**On the minimum direct gaps of crystals of four elements**

Calculations with CP2K at the PBE level furnish the minimum direct gaps of the 9 crystals of four elements collected in the following table. The calculations start from structures that had been relaxed with PBEsol. The mean atomic mass depends only on the formula and is therefore not a calculated quantity.

| crystal | structure | mean atomic mass (u) | minimum direct gap (eV) |
|---|---|---|---|
| ZrHfSn2O6 | Fm-3m | 60.31 | 1.74 |
| Zr2HfSn3O9 | Cmmm | 57.40 | 1.87 |
| MgCdW2O8 | P2 | 52.70 | 3.24 |
| SrZrGa2O6 | R32 | 41.43 | 3.31 |
| SiSnN2O | Cc | 38.16 | 2.58 |
| ZrTiGe2O6 | Fm-3m | 38.03 | 1.72 |
| Ca3Nb2SnO9 | P-3m1 | 37.92 | 1.71 |
| CdSnH2O4 | Pm | 37.14 | 1.09 |
| NaMn3CrO8 | P-1 | 28.29 | 0.31 |

In most cases, the crystal with the higher mean atomic mass of a given pair is also the one with the larger minimum direct gap. The tendency does not hold for ZrHfSn2O6 and SrZrGa2O6. Although the mean atomic mass of ZrHfSn2O6 is higher (60.31 u as against 41.43 u), its minimum direct gap of 1.74 eV is smaller than the 3.31 eV of SrZrGa2O6. The minimum direct gap ranges from 0.31 eV for NaMn3CrO8 to 3.31 eV for SrZrGa2O6.